For 15 crystals of space group P3m1, the volume per atom, bulk modulus and Poisson's ratio given below were computed with UPET at the PET-OMat-S level.

| crystal | volume per atom (Å³) | bulk modulus (GPa) | Poisson's ratio |
|---|---|---|---|
| Ti2VCN2 | 9.484 | 266 | 0.254 |
| WPN | 12.499 | 247 | 0.268 |
| TaNbN | 13.729 | 235 | 0.337 |
| Ta3NbCo8 | 12.646 | 210 | 0.297 |
| CrRuN2 | 11.039 | 209 | 0.424 |
| Al3GaIn2N6 | 12.544 | 157 | 0.266 |
| Al3NiCu | 14.247 | 120 | 0.231 |
| CoSnN2 | 13.090 | 113 | 0.375 |
| AlCoAg2 | 15.360 | 104 | 0.347 |
| CoAuSn2 | 20.092 | 90 | 0.343 |
| VMnSbAs | 18.101 | 67 | 0.266 |
| Si5Ge6Sn | 23.135 | 66 | 0.231 |
| MgZn3Se4 | 24.445 | 52 | 0.304 |
| Mg2HgTe2S | 31.209 | 38 | 0.334 |
| Li18Si3Ge5 | 15.333 | 36 | 0.198 |

The volume per atom ranges from 9.484 Å³ for Ti2VCN2 to 31.209 Å³ for Mg2HgTe2S. Crystals with a larger volume per atom tend to have a lower bulk modulus.

This tendency is not without exceptions. Although TaNbN has the larger volume per atom (13.729 Å³ against 12.544 Å³ for Al3GaIn2N6), its bulk modulus of 235 GPa is higher than that of Al3GaIn2N6, 157 GPa. Another deviation is found for CoAuSn2 relative to Li18Si3Ge5. Despite a larger volume per atom (20.092 Å³ versus 15.333 Å³), CoAuSn2 has a bulk modulus of 90 GPa, which is higher than the 36 GPa obtained for Li18Si3Ge5.